# Computed density of states near the Fermi level and mean nearest-neighbour distance for crystals that contain vanadium

This table contains density of states near the Fermi level and mean nearest-neighbour distance of 6 crystals that contain vanadium, computed at the optB88-vdW level with VASP. The mean atomic mass is derived from the chemical formula rather than from the calculations.

```
crystal	mean atomic mass (u)	DOS within 0.2 eV of the Fermi level (states/eV per atom)	mean nearest-neighbour distance (Å)
V7Mn (I4/mmm)	51	1.42	2.5393
V7Cu (I4/mmm)	53	1.27	2.5373
V2H (C2/m)	34	0.73	1.7937
TaVN2 (P4/mmm)	65	0.68	2.1481
NbVC2 (P-6m2)	42	0.61	2.0814
V2CN (P-6m2)	32	0.59	1.9771
```

Where the mean atomic mass is higher, the mean nearest-neighbour distance is usually larger too. An exception is seen for TaVN2 and V7Mn: TaVN2 has the higher mean atomic mass of the two (65 u against 51 u), yet its mean nearest-neighbour distance is smaller (2.1481 Å against 2.5393 Å). The mean nearest-neighbour distance is largest for V7Mn and smallest for V2H, with values of 2.5393 Å and 1.7937 Å respectively.